Calculated net spin moment per atom and formation energy of crystals of space group Pm that contain oxygen

Using PBEsol in VASP, the net spin moment per atom and formation energy were calculated for 12 crystals of space group Pm that contain oxygen, and these values make up the table below. The mean atomic mass in the table is not a result of the calculations, since it follows directly from the chemical formula.

```
crystal       mean atomic mass (u)  net moment per atom (μB)  formation energy (eV/atom)
CoHg3O4                       90.6                     0.000                     −0.3925
CrCuSO                        40.9                     0.000                     −0.8340
Cd3CoO4                       57.5                     0.000                     −0.8979
ZnGa2In2CuO8                  44.7                     0.072                     −1.5627
Ba2VBiO6                      63.1                     0.041                     −2.1956
Ba2VSbO6                      54.3                     0.069                     −2.3074
TiV2WO8                       38.5                     0.264                     −2.5302
ZrTiWMoO8                     45.6                     0.136                     −2.5421
HfTiWMoO8                     52.8                     0.141                     −2.5805
Ta2NbVO8                      52.8                     0.221                     −2.6723
ZrTiNb2O8                     37.7                     0.096                     −2.9319
Gd3YSc4O12                    46.6                     1.050                     −3.6382
```

The formation energy and the net spin moment per atom appear to be inversely linked, since a higher formation energy generally comes with a smaller net spin moment per atom in this set. An example that breaks the trend is TiV2WO8, whose formation energy of −2.5302 eV/atom is higher than the −2.9319 eV/atom of ZrTiNb2O8, but whose net spin moment per atom of 0.264 μB is larger than the 0.096 μB of ZrTiNb2O8.